Calculated values of shear modulus, Grüneisen parameter and longitudinal speed of sound are given for 10 crystals of space group Im-3m. The calculations used PBEsol in VASP 6.6.1.

| crystal | shear modulus (GPa) | Grüneisen parameter at 300 K | longitudinal speed of sound (km/s) |
|---|---|---|---|
| LiSc3Pd4 | 29.2 | 2.02 | 4.59 |
| Sc4Cu3Ag | 39.7 | 1.72 | 5.10 |
| Sc4Cu3Ru | 46.9 | 1.68 | 5.41 |
| Mg4AuRh3 | 57.7 | 1.82 | 4.90 |
| Sc4CuRu3 | 59.4 | 1.70 | 5.60 |
| Sc3AlIr4 | 90.8 | 1.85 | 5.06 |
| Ti4FeRe3 | 99.2 | 1.67 | 5.59 |
| Ti4BeRu3 | 106.5 | 1.60 | 6.80 |
| ZnAl3Rh4 | 112.9 | 1.92 | 6.40 |
| Al4Co3Os | 132.7 | 1.71 | 6.83 |

The longitudinal speed of sound and the shear modulus broadly move together: crystals with a higher longitudinal speed of sound generally have a higher shear modulus. Sc4Cu3Ag and Mg4AuRh3 run against this: Sc4Cu3Ag has the higher longitudinal speed of sound (5.10 km/s against 4.90 km/s), yet its shear modulus is lower, 39.7 GPa against 57.7 GPa. Compare Sc4Cu3Ag and Sc3AlIr4: close in longitudinal speed of sound (5.10 km/s, 5.06 km/s), they are well apart in shear modulus (39.7 GPa, 90.8 GPa). Of the entries, 5 contain scandium. Their mean longitudinal speed of sound is 5.15 km/s, compared with 6.10 km/s for the others.